Computed maximum zone-centre phonon frequency without LO shift and bulk modulus of crystals that contain thallium

The table lists the maximum zone-centre phonon frequency without LO shift and bulk modulus of 7 crystals that contain thallium, which we calculate with PET-OMat-S in UPET.

\begin{tabular}{lrr}
\hline
crystal & max. phonon at Γ, no LO shift (cm⁻¹) & bulk modulus (GPa) \\
\hline
CsTlICl (P4mm) & 115.5 & 9.5 \\
Nd2Zn3Tl3 (Pmmm) & 123.3 & 49.9 \\
LuTlSe2 (R-3m) & 159.0 & 41.1 \\
Rb2GaTlCl6 (P4/mmm) & 267.8 & 20.7 \\
GaTlAsP (P3m1) & 283.0 & 51.4 \\
Y3V3Tl2C2 (P-4m2) & 609.4 & 84.1 \\
Tl2MoO6 (P-31m) & 710.3 & 145.1 \\
\hline
\end{tabular}

The maximum zone-centre phonon frequency without LO shift reaches its maximum for Tl2MoO6 (710.3 cm⁻¹) and its minimum for CsTlICl (115.5 cm⁻¹). A higher bulk modulus tends to go with a higher maximum zone-centre phonon frequency without LO shift in this set. Nd2Zn3Tl3 and Rb2GaTlCl6 run against this tendency: Nd2Zn3Tl3 has the higher bulk modulus of the two (49.9 GPa against 20.7 GPa), yet its maximum zone-centre phonon frequency without LO shift, 123.3 cm⁻¹, is lower than that of Rb2GaTlCl6, 267.8 cm⁻¹. Whether all of these crystals can be made lies beyond what such calculations show, and some are known only on paper.